**Calculated linear thermal expansion coefficient at 300 K, shear modulus and heat capacity at 300 K of crystals that contain hafnium**

This table covers 14 crystals that contain hafnium. Their linear thermal expansion coefficient at 300 K, shear modulus and heat capacity at 300 K were calculated with PBEsol using VASP 6.6.1.

```
crystal        structure  linear thermal expansion at 300 K (×10⁻⁶/K)  shear modulus (GPa)  isobaric heat capacity at 300 K (J/(K·mol of atoms))
Hf3Be           P6_3/mmc                                            8                 43.2                                                    24
HfTi3B8           P6/mmm                                            5                262.2                                                    15
ZrHf3Ni4Sn4        P-43m                                            8                 83.1                                                    24
HfIr3         Cu3Au type                                            6                171.0                                                    25
HfPtSi              Pnma                                            8                111.4                                                    23
HfTa3C4           P4/mmm                                            5                219.3                                                    19
HfGeO4            I4_1/a                                            4                 99.5                                                    18
HfTaB4              Pmmm                                            6                241.2                                                    16
HfTiNi2Sn2         P-4m2                                            8                 78.3                                                    24
Hf2VB6              R-3m                                            5                237.6                                                    16
Hf3TiC4            Pm-3m                                            6                186.7                                                    19
ZrHfGe2           P4/mmm                                            8                 51.0                                                    24
HfBe           CsCl type                                            7                 73.4                                                    21
HfW2         cubic Laves                                            5                 97.8                                                    24
```

The shear modulus ranges from 43.2 GPa for Hf3Be to 262.2 GPa for HfTi3B8. Crystals with a higher heat capacity at 300 K tend to have a lower shear modulus. Against the trend, HfIr3 combines a higher heat capacity at 300 K than HfBe (25 J/(K·mol of atoms) versus 21 J/(K·mol of atoms)) with a higher shear modulus (171.0 GPa versus 73.4 GPa). Averaged over the 3 crystals that contain boron, the shear modulus is 247.0 GPa, against 110.4 GPa for the rest.